**Computed minimum direct gap and ionisation energy for films with (10-10) faces that contain arsenic**

Each row is one of 10 films with (10-10) faces that contain arsenic, with its minimum direct gap and ionisation energy as calculated with HSE06@PBE in GPAW. These calculations start from structures relaxed earlier with another method, namely PBE.

```
crystal,crystal structure,film,minimum direct gap (eV),ionisation energy (eV)
AlAs(10-10),wurtzite,3.5 Å,3.11,6.1
AlGa2In3As3P3(10-10),P31m,6.2 Å,1.91,5.7
Al5GaAs6(10-10),P31m,12.1 Å,2.33,5.7
In2AsP(10-10),–,"8 Å, P at the surface",1.48,5.6
Ga5InAs3P3(10-10),P31m,12.0 Å,1.93,5.5
GaAs(10-10),wurtzite,7.0 Å,1.69,5.4
InAs(10-10),–,"8 Å, As at the surface",1.28,5.3
In2AsN(10-10),–,"8 Å, N at the surface",0.90,5.1
Al3Ga3Sb3As2P(10-10),P31m,18.8 Å,1.37,4.8
CaLiAs(10-10),P-62m,18.6 Å,1.46,3.3
```

If we look down the minimum direct gap column, AlAs(10-10) has the largest minimum direct gap, 3.11 eV, while In2AsN(10-10) has the smallest minimum direct gap, 0.90 eV. As a rough rule in this table, a larger minimum direct gap goes along with a higher ionisation energy, with some exceptions. Take CaLiAs(10-10) and InAs(10-10), though. The minimum direct gap of CaLiAs(10-10) is larger, 1.46 eV to 1.28 eV, but its ionisation energy, at 3.3 eV, is lower than the 5.3 eV of InAs(10-10). Now In2AsP(10-10) and CaLiAs(10-10) are almost equal in minimum direct gap, 1.48 eV and 1.46 eV, yet their ionisation energy differs clearly, 5.6 eV against 3.3 eV. Here's one grouping: 4 crystals that contain aluminium, with a mean minimum direct gap of 2.18 eV, and the others, with a mean of 1.46 eV.